A comparison of crystals of three elements by maximum atomic spin moments

For this report I calculated the maximum atomic spin moments of 9 crystals of three elements with RPBE, using GPAW 26.7.0, and the results are collected in the table. The crystal structures used here had already been relaxed with PBEsol. The column with the mean atomic mass only depends on the formula, so it is not a calculated result.

```
crystal,max. spin moment of an atom (μB),mean atomic mass (u)
ZnFe5O8 (F-43m),3.365,34
FePt6Si (P4/mmm),3.270,157
InFeCo2 (Heusler),2.805,72
CsVBr3 (P6_3/mmc),2.499,85
LaFeO3 (cubic perovskite),2.444,49
FeBiS3 (R3m),2.288,72
Cr3SnO8 (C2/m),2.000,34
InCoAu (P6_3/mmc),0.836,124
CeAg2Si2 (I4/mmm),0.561,82
```

For these crystals, knowing the mean atomic mass does not tell me much about the maximum atomic spin moment. At the top of the range for maximum atomic spin moment is ZnFe5O8 with 3.365 μB, and at the bottom is CeAg2Si2 with 0.561 μB.